## Young's modulus, density and bulk modulus for a set of crystals that contain scandium

For 9 crystals that contain scandium we computed the Young's modulus, density and bulk modulus at the PET-MAD-S 1.6 level in UPET. The results are given in the following table.

\begin{tabular}{lrrrr}
\hline
crystal & structure & Young's modulus (GPa) & density (g/cm³) & bulk modulus (GPa) \\
\hline
Sc3Al2N5 & Immm & 403.04 & 4.258 & 216 \\
YSc6AlN8 & Fm-3m & 366.71 & 4.567 & 195 \\
YSc2N3 & Immm & 334.04 & 4.903 & 172 \\
Y4Sc3InN8 & P2/m & 287.32 & 5.661 & 165 \\
YSc2In2N5 & Imm2 & 285.33 & 6.340 & 185 \\
YScInN3 & C2/m & 277.17 & 6.243 & 174 \\
YSc2In2N5 & R3m & 273.11 & 6.388 & 181 \\
Sc4Cu3Au & Im-3m & 106.05 & 6.627 & 86 \\
ScAlAs2 & P-4m2 & 32.75 & 3.590 & 63 \\
\hline
\end{tabular}

The highest Young's modulus in the table belongs to Sc3Al2N5 (403.04 GPa), and the lowest to ScAlAs2 (32.75 GPa). The bulk modulus and the Young's modulus mostly move together here. A crystal with a higher bulk modulus usually also has a higher Young's modulus. One exception is YSc2In2N5 (R3m) compared with Y4Sc3InN8: YSc2In2N5 (R3m) has the higher bulk modulus of the two (181 GPa against 165 GPa), yet its Young's modulus is lower (273.11 GPa against 287.32 GPa). The 6 crystals that contain yttrium have a mean Young's modulus of 303.95 GPa, compared with 180.61 GPa for the others. Not every crystal here is known to be makeable. Calculations like these cannot show that, and some exist only on paper.